# Computed values of formation energies for crystals of space group P-6m2 that contain lead

SIESTA calculations at the PBEsol level were carried out for 9 crystals of space group P-6m2 that contain lead, and the resulting formation energies are tabulated below. Unlike the other values, the mean atomic mass follows from the chemical formula.

| crystal | mean atomic mass (u) | formation energy (eV/atom) |
|---|---|---|
| LaPbP | 126 | -0.525 |
| La2Cu2SnPb | 122 | -0.442 |
| Pb4Se3S | 137 | -0.465 |
| ZrCo6Si2Pb4 | 102 | 0.163 |
| Li2CdPb | 83 | 0.058 |
| CaPbP | 93 | -0.357 |
| Ge3Pb | 106 | 0.187 |
| BaPbP | 125 | -0.600 |
| SrPbP | 109 | -0.499 |

Crystals with a higher mean atomic mass tend to have a lower formation energy. An exception is formed by Pb4Se3S and BaPbP: the mean atomic mass of Pb4Se3S (137 u) is higher than that of BaPbP (125 u), yet its formation energy (-0.465 eV/atom) is higher than that of BaPbP (-0.600 eV/atom). The tendency is likewise not followed by Ge3Pb and Li2CdPb. The higher mean atomic mass is found for Ge3Pb (106 u, compared with 83 u for Li2CdPb), while the formation energy of Ge3Pb, 0.187 eV/atom, is higher than that of Li2CdPb, 0.058 eV/atom. The formation energy ranges from -0.600 eV/atom for BaPbP to 0.187 eV/atom for Ge3Pb. Along CaPbP -0.357 eV/atom, SrPbP -0.499 eV/atom, BaPbP -0.600 eV/atom, where only one element changes down a group of the periodic table, the formation energy decreases steadily. When the 4 crystals that contain phosphorus are taken separately, their mean formation energy is -0.495 eV/atom, against -0.100 eV/atom for all others.